Listed here are 12 crystals that contain aluminium with their elastic constant C33, bulk modulus and volume per atom, each obtained from a PBEsol calculation in VASP 6.6.1. Whether each of these crystals can actually be made is not shown by such calculations. Some of them exist only on paper.

| crystal | structure | C33 (GPa) | bulk modulus (GPa) | volume per atom (Å³) |
|---|---|---|---|---|
| AlGaAu2O4 | R-3m | 484.8 | 184.05 | 11.520 |
| AlGaAu | P4mm | 193.7 | 95.12 | 17.908 |
| MgAl | P4/mmm | 100.5 | 57.72 | 18.890 |
| Al2NiRu | P4/mmm | 335.6 | 191.88 | 12.534 |
| LaAl3Pd2 | P6/mmm | 215.4 | 115.32 | 18.208 |
| AlAgCl4 | P-42c | 15.7 | 7.92 | 28.843 |
| ScAlGa2N4 | P-42m | 228.9 | 175.97 | 11.836 |
| NbAlPtRu | P4mm | 311.9 | 228.35 | 14.677 |
| AlGa4AsP4 | R3m | 166.6 | 82.23 | 20.655 |
| ScAlAs2 | P-4m2 | 99.1 | 63.77 | 25.345 |
| TaAlC2 | P6_3mc | 160.2 | 165.37 | 12.899 |
| CsAlC2O6 | R-3 | 71.0 | 63.55 | 13.020 |

At 228.35 GPa, the bulk modulus of NbAlPtRu is the highest in the set, while AlAgCl4 comes lowest with 7.92 GPa. In general, the elastic constant C33 is higher where the bulk modulus is higher, with some exceptions. Against this trend, NbAlPtRu has a higher bulk modulus than AlGaAu2O4 (228.35 GPa and 184.05 GPa), but its elastic constant C33 of 311.9 GPa is lower than the 484.8 GPa of AlGaAu2O4.